Below are 7 point defects in crystals that contain magnesium. For each, the maximum gap near the Fermi level and maximum atomic spin moment are given. The values come from RPBE calculations in GPAW. Structures: relaxed first with PBE, a separate method.

```
crystal    crystal structure                                                              defect  max. gap near the Fermi level (eV)  max. spin moment of an atom (μB)
MgZnSe2                P-4m2                                                              25% Fe                               0.571                               3.2
MgF2                P4_2/mnm  S-doped, +1.5% biaxial strain in the (001) plane, cell of 24 atoms                               3.759                               0.5
Mg3ZnO4                 C2/m                                                             12.5% N                               2.338                               0.2
Mg5ZnO6                 P2/m                                                             8.33% N                               2.787                               0.2
Mg2GeSnO6                 R3                          Mg vacancy (site 1 of 2), cell of 39 atoms                               2.940                               0.2
MgScGaO4                 R3m                                 Mg-on-Ga antisite, cell of 28 atoms                               3.338                               0.2
MgZnGe2O6                 R3                                                              25% Ga                               2.712                               0.1
```

No consistent relation between the maximum atomic spin moment and the maximum gap near the Fermi level appears in this set. The mean maximum gap near the Fermi level is 2.102 eV for the 4 crystals that contain zinc, and 3.346 eV for the rest.